Effective hole mass, volume per atom, minimum direct gap and density for a set of crystals of space group Pm that contain nitrogen

The effective hole mass, volume per atom, minimum direct gap and density given here for 16 crystals of space group Pm that contain nitrogen are calculated values, obtained with r2SCAN in VASP.

| crystal | hole mass (mₑ) | volume per atom (Å³) | minimum direct gap (eV) | density (g/cm³) |
|---|---|---|---|---|
| La2Lu2N3F3 | 1.1 | 15.8 | 2.359 | 7.7 |
| Si5GeN8 | 1.1 | 10.7 | 4.829 | 3.6 |
| Sc4GaIn3N8 | 0.5 | 11.7 | 1.664 | 6.3 |
| YScIn2N4 | 0.6 | 12.9 | 1.611 | 6.8 |
| Sc2Al3B3N8 | 1.4 | 9.5 | 2.591 | 3.4 |
| ScGaIn2N4 | 0.4 | 14.3 | 1.330 | 5.8 |
| ZnGa2SnN4 | 0.3 | 12.5 | 0.606 | 6.3 |
| Sc3Ga3In2N8 | 0.8 | 13.5 | 1.697 | 5.3 |
| AlGaB2N4 | 0.8 | 8.4 | 4.685 | 4.3 |
| Sc3GaN4 | 0.4 | 12.9 | 1.812 | 4.2 |
| Al3In2B3N8 | 0.6 | 9.7 | 2.382 | 4.9 |
| AlIn7N8 | 0.2 | 14.9 | 0.362 | 6.6 |
| YGaIn2N4 | 1.9 | 15.0 | 1.076 | 6.1 |
| HfSi5N8 | 1.2 | 11.4 | 3.500 | 4.5 |
| ScGa3N4 | 0.6 | 12.2 | 2.627 | 5.3 |
| AlIn3N4 | 0.3 | 14.2 | 0.742 | 6.3 |

A general tendency is observed for the volume per atom and the density to rise together. One departure is seen for YGaIn2N4, whose volume per atom of 15.0 Å³ is larger than the 12.9 Å³ of YScIn2N4, while its density of 6.1 g/cm³ is lower than the 6.8 g/cm³ of YScIn2N4. The mean atomic mass, divided by the volume per atom, yields the density. When the mass is expressed in u and the volume in Å³, the result is multiplied by 1.6605 to obtain g/cm³. The volume per atom ranges from 8.4 Å³ for AlGaB2N4 to 15.8 Å³ for La2Lu2N3F3. The mean volume per atom is 9.2 Å³ among the 3 crystals that contain boron and 13.2 Å³ among the others.

Whether each of these crystals can actually be made is not established by such calculations. Some of them are known only on paper.